## Calculated work function and density of states near the Fermi level for films that contain titanium

The following table contains calculated values: the work function and density of states near the Fermi level of 12 films that contain titanium, obtained with revPBE in SIESTA. All structures were first relaxed with PBE, and the calculations were then performed on them.

```
crystal          crystal structure                     film  work function (eV)  DOS within 0.2 eV of the Fermi level (states/eV per atom)
TiRuO4(010)                   Cmmm                    6.7 Å                5.65                                                      0.546
TiCo2MoSi2(100)             Pmn2_1                    3.6 Å                4.23                                                      1.216
TiGa2Co3(110)                    –  12 Å, Ti at the surface                4.08                                                      0.837
ZrTiGe2(11-20)                R-3m                    3.8 Å                4.00                                                      0.898
TiAl2(010)                    Cmmm                   12.2 Å                3.87                                                      0.471
TiNbAl4(010)                  Amm2                    7.8 Å                3.84                                                      0.664
Ti3Sn(111)              Cu3Au type                    7.2 Å                3.73                                                      1.649
HfTi2C3(10-10)               P-3m1                    5.5 Å                3.70                                                      0.718
HfTiSi2(100)                Pmn2_1                    5.6 Å                3.60                                                      0.505
TiNbO4(100)                  I-4m2                    5.9 Å                3.54                                                      0.339
TiW4(0001)                    R-3m                    4.6 Å                3.17                                                      1.312
ZrTiN2(100)                   Pmmn                    4.6 Å                2.70                                                      0.505
```

Sorting the crystals by work function gives no recognizable order in the density of states near the Fermi level. Ti3Sn(111) and HfTi2C3(10-10) have nearly the same work function (3.73 eV and 3.70 eV) but clearly different densities of states near the Fermi level: 1.649 states/eV per atom and 0.718 states/eV per atom.